Calculated formation energy, minimum direct gap and mean nearest-neighbour distance of crystals of space group R-3

The table lists formation energy, minimum direct gap and mean nearest-neighbour distance for 16 crystals of space group R-3, calculated with r2SCAN in VASP 6.6.1.

```
crystal    formation energy (eV/atom)  minimum direct gap (eV)  mean nearest-neighbour distance (Å)
Na3YCl6                        -2.305                     5.97                               2.6749
LiAsH6                          0.254                     1.01                               1.6465
TiRuO3                         -2.160                     0.74                               1.9920
LaScB2Se6                      -1.055                     2.11                               2.1347
AlIn3O6                        -2.165                     2.37                               2.0309
SiSn3O8                        -1.967                     2.12                               1.9020
La2O3                          -3.658                     4.28                               2.3811
Ba2SrTeO6                      -2.620                     4.38                               2.1471
La2MgSiO6                      -3.501                     4.66                               1.9607
CdGeO3                         -1.662                     2.40                               1.9541
Mg6WTeO12                      -2.599                     3.93                               1.9451
La2TiPbO6                      -3.098                     2.47                               2.1084
ZrTeH2O6                       -1.648                     3.89                               1.5612
CaSnB2O6                       -2.660                     5.08                               1.5468
YScO3                          -3.860                     5.12                               2.1170
LiNbO3                         -2.826                     4.40                               1.9360
```

LiAsH6 shows the highest formation energy here (0.254 eV/atom), while YScO3 shows the lowest (-3.860 eV/atom). Crystals whose minimum direct gap is larger tend to have a lower formation energy.

Compared with La2O3, Na3YCl6 has a larger minimum direct gap (5.97 eV, 4.28 eV) and still a higher formation energy (-2.305 eV/atom, -3.658 eV/atom). The 13 crystals that contain oxygen have a mean formation energy of -2.648 eV/atom, the others one of -1.035 eV/atom.